Calculations with r2SCAN in VASP 6.6.1 gave the net spin moment per atom and band gap on the k-point mesh shown here. The set covers 12 crystals that contain manganese. Geometry relaxation was done separately, using PBE+U. A gap below 0.1 eV counts as zero. The mean atomic mass is not a calculated result. It follows from the formula.

```json
[
  {"crystal": "Mn2Al4O9", "structure": "Pbam", "net moment per atom (μB)": 0.533, "mean atomic mass (u)": 24.12, "gap on the k-point mesh (eV)": 0.7},
  {"crystal": "V2MnO6", "structure": "C2/c", "net moment per atom (μB)": 0.555, "mean atomic mass (u)": 28.09, "gap on the k-point mesh (eV)": 1.4},
  {"crystal": "RbVMn3O9", "structure": "P-6c2", "net moment per atom (μB)": 0.643, "mean atomic mass (u)": 31.80, "gap on the k-point mesh (eV)": 0.0},
  {"crystal": "VMnNiO4", "structure": "Cmcm", "net moment per atom (μB)": 0.571, "mean atomic mass (u)": 32.65, "gap on the k-point mesh (eV)": 0.2},
  {"crystal": "Mn9CuAg2O16", "structure": "C222", "net moment per atom (μB)": 1.214, "mean atomic mass (u)": 36.78, "gap on the k-point mesh (eV)": 0.0},
  {"crystal": "NbMnGaO5", "structure": "C2/c", "net moment per atom (μB)": 0.000, "mean atomic mass (u)": 37.20, "gap on the k-point mesh (eV)": 2.1},
  {"crystal": "Ba2Mg2MnF10", "structure": "C2/m", "net moment per atom (μB)": 0.000, "mean atomic mass (u)": 37.88, "gap on the k-point mesh (eV)": 4.3},
  {"crystal": "Mg2Ta2Mn2O9", "structure": "P-3c1", "net moment per atom (μB)": 0.000, "mean atomic mass (u)": 44.29, "gap on the k-point mesh (eV)": 2.9},
  {"crystal": "K3Mn2BiO6", "structure": "Fddd", "net moment per atom (μB)": 0.000, "mean atomic mass (u)": 44.35, "gap on the k-point mesh (eV)": 0.3},
  {"crystal": "TaNbMn2O7", "structure": "Cmc2_1", "net moment per atom (μB)": 0.000, "mean atomic mass (u)": 45.07, "gap on the k-point mesh (eV)": 2.2},
  {"crystal": "LaMn2PbO6", "structure": "R32", "net moment per atom (μB)": 0.700, "mean atomic mass (u)": 55.20, "gap on the k-point mesh (eV)": 0.0},
  {"crystal": "Lu3Mn2O7", "structure": "I4/mmm", "net moment per atom (μB)": 0.740, "mean atomic mass (u)": 62.23, "gap on the k-point mesh (eV)": 0.0}
]
```

In most cases, where the band gap on the k-point mesh is larger, the net spin moment per atom is smaller. V2MnO6 goes against this. Its band gap on the k-point mesh is larger than that of K3Mn2BiO6 (1.4 eV against 0.3 eV). Yet its net spin moment per atom is larger (0.555 μB against 0.000 μB). Some of these crystals exist only on paper. Whether all of them can be made is not shown by calculations like these.